# Crystals that contain chlorine compared by band gap, formation energy and volume per atom

Using VASP, the band gap, formation energy and volume per atom of 12 crystals that contain chlorine were calculated with PBEsol. The results are set out in the table below. Calculations with PBEsol generally underestimate band gaps compared with measurement. Whether all of these crystals can be made is not something calculations of this sort can settle. Some of them exist only on paper.

| crystal | structure | band gap (eV) | formation energy (eV/atom) | volume per atom (Å³) |
|---|---|---|---|---|
| BaSr2Cl6 | P-6 | 4.43 | −2.57 | 25.6 |
| CsSrCl3 | cubic perovskite | 4.97 | −2.33 | 35.4 |
| CsLuCl4 | R-3m | 4.76 | −2.16 | 29.4 |
| Na3BrCl2 | I4/mmm | 4.56 | −1.77 | 23.3 |
| Cs6ZnFeCl10 | I-42m | 0.00 | −1.71 | 33.2 |
| K4HCl3 | Pm-3m | 3.73 | −1.52 | 29.3 |
| Cs2Pb2BrCl5 | I4/mmm | 1.68 | −1.52 | 36.2 |
| K4VBiCl12 | R-3m | 0.00 | −1.46 | 27.2 |
| Cs3As2Cl9 | P-3m1 | 2.41 | −1.39 | 29.6 |
| Hf4Si4P2ICl | I4mm | 0.00 | −0.79 | 17.6 |
| AgCl | Cmcm | 0.33 | −0.40 | 19.3 |
| Cd2PCl | P3m1 | 0.00 | −0.33 | 27.2 |

By and large, the formation energy falls as the band gap rises in this table, so that a larger band gap usually means a lower formation energy. An exception is Cs3As2Cl9: its band gap is larger than that of Cs6ZnFeCl10 (2.41 eV against 0.00 eV), yet its formation energy is higher (−1.39 eV/atom against −1.71 eV/atom).